# Table of mean nearest-neighbour distance, density and band gap for crystals that contain oxygen

Listed below are 11 crystals that contain oxygen with their mean nearest-neighbour distance, density and band gap. All values were calculated with PBEsol in VASP.

```
crystal	structure	mean nearest-neighbour distance (Å)	density (g/cm³)	band gap (eV)
Ti2AlO4	spinel	1.8553	4.39	0.00
Mg2GeO4	spinel	1.8681	4.37	3.23
InCuSn2O6	Amm2	2.0135	6.28	0.00
Ga2O3	P-4m2	2.0220	5.51	0.00
Sr2TaAlO6	R-3	2.0793	6.76	3.59
TiMoPb2O6	P4/mmm	2.1145	8.82	0.00
BaSc2HfO6	P4/mmm	2.1282	6.58	1.54
NaLaPb2O6	Amm2	2.1877	7.40	0.00
GaCd4AgO6	P2/m	2.1978	8.03	0.00
HgO	R3m	2.2277	10.30	0.00
CeCu2BiSe2O2	P4mm	2.4000	8.25	0.00
```

The largest mean nearest-neighbour distance in the table is found for CeCu2BiSe2O2 (2.4000 Å), and the smallest for Ti2AlO4 (1.8553 Å). A tendency can be seen for the density to be higher where the mean nearest-neighbour distance is larger. Against this tendency, NaLaPb2O6 has a larger mean nearest-neighbour distance than TiMoPb2O6 (2.1877 Å against 2.1145 Å) and still a lower density (7.40 g/cm³ against 8.82 g/cm³).